Below are volume per atom, density of states near the Fermi level and longitudinal speed of sound of 11 crystals of two elements, calculated with r2SCAN using the unnamed plane-wave code.

```
crystal    structure  volume per atom (Å³)  DOS within 0.2 eV of the Fermi level (states/eV per atom)  longitudinal speed of sound (km/s)
AgPt          P4/mmm                  16.2                                                      0.536                                3.86
Sc3Tl     Cu3Au type                  23.1                                                      1.957                                4.06
V3Si           Pm-3n                  12.8                                                      1.411                                6.69
Th3Y      Cu3Au type                  32.3                                                      1.375                                3.10
Nb2Mo3          R-3m                  16.5                                                      0.528                                6.06
PtPb       NiAs type                  22.3                                                      0.463                                3.21
ErAl2    cubic Laves                  19.6                                                      0.947                                5.31
NbMo3           P2/m                  16.1                                                      0.469                                6.31
LuGa3     Cu3Au type                  18.1                                                      0.359                                3.93
SiSn       NiAs type                  22.5                                                      0.481                                4.36
Ba3O        P6_3/mcm                  43.6                                                      1.296                                2.36
```

Crystals with a larger volume per atom mostly have a lower longitudinal speed of sound. ErAl2 breaks the pattern relative to AgPt, with a larger volume per atom (19.6 Å³ vs 16.2 Å³) but a higher longitudinal speed of sound (5.31 km/s vs 3.86 km/s). Sc3Tl is likewise an exception. Compared with PtPb, it has the larger volume per atom (23.1 Å³ against 22.3 Å³), while its longitudinal speed of sound (4.06 km/s) is higher than that of PtPb (3.21 km/s). AgPt and Nb2Mo3 have nearly the same volume per atom (16.2 Å³, 16.5 Å³) but clearly different longitudinal speed of sound: 3.86 km/s vs 6.06 km/s. At 6.69 km/s, the longitudinal speed of sound of V3Si is the highest here. The longitudinal speed of sound of Ba3O, 2.36 km/s, is the lowest.